For 11 crystals that contain silicon, the table gives the volume per atom, formation energy and density as calculated with optB88-vdW in SIESTA. The column of mean atomic mass needs no calculation. We read it off the formula.

| crystal | structure | volume per atom (Å³) | mean atomic mass (u) | formation energy (eV/atom) | density (g/cm³) |
|---|---|---|---|---|---|
| Ni3Pt2RuSi6 | P4mm | 13.415 | 69.7 | −0.388 | 8.62 |
| CoPtSi4 | P4/mmm | 14.915 | 61.1 | −0.346 | 6.80 |
| TiNiSiGe | Pmn2_1 | 14.371 | 51.8 | −0.319 | 5.99 |
| NbMoSi4 | Cmme | 14.566 | 50.2 | −0.315 | 5.72 |
| NbVSi2 | Pmmm | 14.792 | 50.0 | −0.201 | 5.61 |
| RuSi2 | fluorite | 15.847 | 52.4 | −0.106 | 5.49 |
| NiRu3Si8 | Pm-3m | 15.250 | 48.9 | −0.197 | 5.32 |
| ZrSiO4 | I4_1/amd | 11.161 | 30.6 | −3.390 | 4.55 |
| BaAlSi | P-6m2 | 28.038 | 64.1 | −0.545 | 3.80 |
| SiSnPb2Cl12 | C2 | 29.626 | 61.7 | −1.277 | 3.46 |
| TiSiO4 | F-43m | 21.017 | 23.3 | −2.979 | 1.84 |

SiSnPb2Cl12 has the largest volume per atom in the table, 29.626 Å³, and ZrSiO4 has the smallest volume per atom, 11.161 Å³. On the whole, the crystals with the larger volume per atom have the lower density. The tendency fails for CoPtSi4 against ZrSiO4: the volume per atom of CoPtSi4 is larger (14.915 Å³ versus 11.161 Å³), and still its density is higher (6.80 g/cm³ versus 4.55 g/cm³). Why is CoPtSi4 denser than ZrSiO4 although its atoms take up more room? Density equals mean atomic mass over volume per atom, and the mean atomic mass of CoPtSi4 is 61.1 u, against 30.6 u for ZrSiO4. That difference in mass more than makes up for the larger volume.